For 8 crystals of space group I4/mmm, the table gives the volume per atom and density as calculated with PBEsol in VASP 6.6.1. The mean atomic mass is not a result of the calculations but follows from the formula.

```
crystal  volume per atom (Å³)  density (g/cm³)  mean atomic mass (u)
PbTe                    33.60              8.3                167.40
Sn                      26.32              7.5                118.71
Sb                      26.31              7.7                121.76
In                      25.58              7.5                114.82
Li3Mg5                  20.68              1.4                 17.79
LiCl                    19.89              1.8                 21.20
TiB3                     8.19              4.1                 20.07
TiH2                     6.98              4.0                 16.63
```

Crystals with a larger volume per atom tend to have a higher mean atomic mass as well. The tendency does not hold for Sn and Sb: the volume per atom of Sn is larger (26.32 Å³ against 26.31 Å³), but its mean atomic mass, 118.71 u, is lower than that of Sb, 121.76 u. Of the crystals listed, PbTe has the largest volume per atom, at 33.60 Å³, and TiH2 the smallest volume per atom, at 6.98 Å³.